Distance to the site's neighbours and change in volume per atom for oxygen-doped crystals

I calculated the distance to the site's neighbours and change in volume per atom for 12 oxygen-doped crystals with SevenNet-0+D3(BJ), using SevenNet, and list the results below.

| crystal | crystal structure | defect | mean distance to neighbours (Å) | change in volume (%) |
|---|---|---|---|---|
| Si3N4 | P6_3/m | O-doped, cell of 28 atoms | 1.81 | 0.36 |
| SbI3Cl8 | P-1 | O-doped, cell of 36 atoms | 1.83 | -1.22 |
| Ge3N4 | P6_3/m | O-doped, cell of 28 atoms | 1.92 | 0.06 |
| VF2 | P4_2/mnm | O-doped, +0.5% biaxial strain in the (001) plane, cell of 24 atoms | 1.98 | -0.42 |
| GaAlN2 | P3m1 | O-doped, cell of 48 atoms | 2.00 | 0.60 |
| AlN | P6_3/mmc | O-doped, cell of 48 atoms | 2.05 | 1.03 |
| GaN | zinc blende | O-doped, cell of 32 atoms | 2.06 | 1.62 |
| Al2Ga3InN6 | Cm | O-doped, cell of 24 atoms | 2.09 | 1.13 |
| AlIn2N3 | P3m1 | O-doped, cell of 36 atoms | 2.16 | 0.20 |
| Sc2AlN3 | P-3m1 | O-doped, cell of 24 atoms | 2.19 | -1.14 |
| YSc2GaN4 | Pmmm | O-doped, cell of 32 atoms | 2.32 | 0.03 |
| RbBr | rock salt | O-doped, cell of 32 atoms | 2.99 | -1.17 |

The distance to the site's neighbours is largest for O-doped RbBr and smallest for O-doped Si3N4. There is no evident tendency linking distance to the site's neighbours and change in volume per atom among these entries. O-doped Si3N4 and O-doped SbI3Cl8 have nearly the same distance to the site's neighbours (1.81 Å and 1.83 Å) but clearly different change in volume per atom (0.36 % and -1.22 %).